### Calculated maximum zone-centre phonon frequency without LO shift, mean nearest-neighbour distance and minimum optical phonon frequency of crystals of three elements

Calculations with revPBE+D3(BJ) in CP2K yield the maximum zone-centre phonon frequency without LO shift, mean nearest-neighbour distance and minimum optical phonon frequency of 11 crystals of three elements, which the table collects.

| crystal | structure | max. phonon at Γ, no LO shift (cm⁻¹) | mean nearest-neighbour distance (Å) | min. optical phonon at Γ (cm⁻¹) |
|---|---|---|---|---|
| Ba2SbI | P4/mmm | 118.26 | 3.470 | 33.7 |
| TlPI4 | Cmmm | 253.51 | 2.883 | -101.2 |
| SrSn2As2 | R-3m | 196.68 | 2.849 | 70.8 |
| In2SbAs | P-4m2 | 204.08 | 2.705 | 32.5 |
| GePbAs2 | R3m | 298.64 | 2.514 | 31.0 |
| Al2AsP | R-3m | 352.99 | 2.509 | 160.6 |
| Li3InSe2 | Cmme | 554.04 | 2.467 | -116.3 |
| In2AsN | P-4m2 | 413.69 | 2.338 | 62.4 |
| LaAlO3 | cubic perovskite | 684.00 | 2.046 | 168.0 |
| AlInO3 | R32 | 678.69 | 1.976 | 141.6 |
| AgIO4 | I-42m | 695.26 | 1.960 | 72.1 |

The mean nearest-neighbour distance ranges from 1.960 Å for AgIO4 to 3.470 Å for Ba2SbI. In most cases, where the mean nearest-neighbour distance is larger, the maximum zone-centre phonon frequency without LO shift is lower. The tendency does not hold for TlPI4 and SrSn2As2. Although TlPI4 has a larger mean nearest-neighbour distance (2.883 Å, compared with 2.849 Å), its maximum zone-centre phonon frequency without LO shift is higher: 253.51 cm⁻¹ against 196.68 cm⁻¹. A nearly equal mean nearest-neighbour distance, 2.514 Å for GePbAs2 and 2.467 Å for Li3InSe2, does not mean a similar maximum zone-centre phonon frequency without LO shift. The values are 298.64 cm⁻¹ and 554.04 cm⁻¹. Negative entries in the table denote imaginary frequencies. Their presence shows that the structure is not stable in this form.